Minimum optical phonon frequency, longitudinal speed of sound, maximum zone-centre phonon frequency without LO shift and shear modulus for a set of crystals of two elements

The following 15 crystals of two elements are listed with their minimum optical phonon frequency, longitudinal speed of sound, maximum zone-centre phonon frequency without LO shift and shear modulus, as calculated with PET-OMat-S in the program UPET 0.3.1.

| crystal | min. optical phonon at Γ (cm⁻¹) | longitudinal speed of sound (km/s) | max. phonon at Γ, no LO shift (cm⁻¹) | shear modulus (GPa) |
|---|---|---|---|---|
| Ir3Ru4 (R-3m) | 64.0 | 5.949 | 231.1 | 203.11 |
| TaRe2 (I4/mmm) | 103.2 | 4.952 | 194.3 | 133.70 |
| TaW4 (C2/m) | 129.2 | 4.800 | 201.2 | 113.52 |
| Ta7Ni6 (R-3m) | 69.3 | 4.733 | 336.2 | 88.53 |
| Ni2Pd (P-3m1) | 96.2 | 5.400 | 264.6 | 76.79 |
| FeCo3 (Cu3Au type) | 189.4 | 5.705 | 284.0 | 76.07 |
| Cu5Ir3 (Cmm2) | 59.5 | 4.513 | 231.3 | 67.98 |
| Cu2Ir (I4/mmm) | 129.4 | 4.568 | 236.8 | 67.71 |
| HfCo3 (R-3m) | 70.2 | 4.429 | 233.8 | 52.59 |
| Ge13C3 (Cm) | 47.8 | 5.069 | 609.9 | 48.08 |
| Ni3Sb4 (C2/m) | 81.1 | 3.930 | 212.4 | 28.50 |
| Ga2Cu (P4/mmm) | 17.3 | 3.830 | 222.8 | 18.39 |
| Ag2B (Pnnm) | 38.1 | 3.886 | 496.2 | 15.96 |
| La3In (Cu3Au type) | 41.2 | 2.924 | 96.6 | 15.76 |
| Li3Cu (Cu3Au type) | 183.8 | 3.601 | 418.3 | 7.13 |

Crystals with a higher longitudinal speed of sound tend to have a higher shear modulus as well. One counterexample is FeCo3, whose longitudinal speed of sound of 5.705 km/s is higher than that of TaRe2 (4.952 km/s), although its shear modulus, 76.07 GPa, is lower than the 133.70 GPa of TaRe2.